# Minimum direct gaps of crystals that contain aluminium

Calculations with PW91 in ABINIT give the minimum direct gaps of the 9 crystals that contain aluminium shown in the table. The calculations use structures relaxed earlier with PBEsol. Mean atomic masses derive from the formulas, not from the calculations.

| crystal | mean atomic mass (u) | minimum direct gap (eV) |
|---|---|---|
| KNa2AlF6 (Fm-3m) | 23 | 5.446 |
| Y3AlO6 (R3) | 39 | 4.804 |
| GaAl3N4 (Cm) | 26 | 3.518 |
| AlGa2BN4 (Pm) | 29 | 2.975 |
| AlInO3 (P6_3/mmc) | 38 | 2.694 |
| GaAlP2 (Cm) | 40 | 1.565 |
| AlBP2 (R3m) | 25 | 1.487 |
| GaAl3As4 (P3m1) | 56 | 1.085 |
| Al2Ga3Sb4As (Imm2) | 83 | 0.417 |

Mean atomic mass and minimum direct gap tend to move in opposite directions, a higher mean atomic mass mostly going with a smaller minimum direct gap. Although the mean atomic mass of Y3AlO6 is higher than that of AlBP2 (39 u against 25 u), its minimum direct gap is larger (4.804 eV against 1.487 eV). Among these crystals the minimum direct gap is largest for KNa2AlF6 (5.446 eV) and smallest for Al2Ga3Sb4As (0.417 eV).